Calculated quasiparticle mass enhancement and Sommerfeld coefficient of crystals that contain silicon

Here we have calculated the quasiparticle mass enhancement and Sommerfeld coefficient for 15 crystals that contain silicon, using PBEsol+DMFT as the method and w2dynamics as the program, and collected the results in a table. The geometry of each crystal was taken from a previous relaxation, which used PBEsol as its method. The calculations assume a paramagnet at 600 K.

```
crystal,mass enhancement,Sommerfeld coefficient γ (mJ/(K²·mol of atoms))
NbSi3O8 (Cmmm),1.214,0.3
Ti2SiGe (Pmc2_1),1.144,0.6
NbSi2 (Fddd),1.064,0.9
Li2CdCo6Si3 (Cmmm),1.455,1.3
VSi2 (Fddd),1.199,1.5
CdCo6Cu2Si3 (Cmmm),1.478,2.2
VSiO2 (R-3m),1.840,2.8
Co2Si (P6_3/mmc),1.497,3.4
Fe2Ni2Ir5Si (P4/mmm),1.869,4.7
V2SiGe (Pmc2_1),1.638,5.2
FeCo3Si2 (C2/m),1.868,5.8
FeSiPb (Ima2),2.777,10.9
Fe6Si2B (P-62m),3.139,20.3
Fe6SiGeB (P-6),3.447,24.6
Fe6SiGe2 (P-62m),3.492,25.9
```

If we sort the table by Sommerfeld coefficient, Fe6SiGe2 comes out on top with 25.9 mJ/(K²·mol of atoms), and NbSi3O8 sits at the bottom with 0.3 mJ/(K²·mol of atoms). As a rule of thumb for this table, a larger quasiparticle mass enhancement mostly comes with a larger Sommerfeld coefficient, even if not every pair of crystals follows it. We should not expect the rule to hold for every pair. For NbSi3O8 and NbSi2, the quasiparticle mass enhancement values are 1.214 and 1.064, so NbSi3O8 has the larger one, but the Sommerfeld coefficient values are 0.3 mJ/(K²·mol of atoms) and 0.9 mJ/(K²·mol of atoms), and the Sommerfeld coefficient of NbSi3O8 is smaller.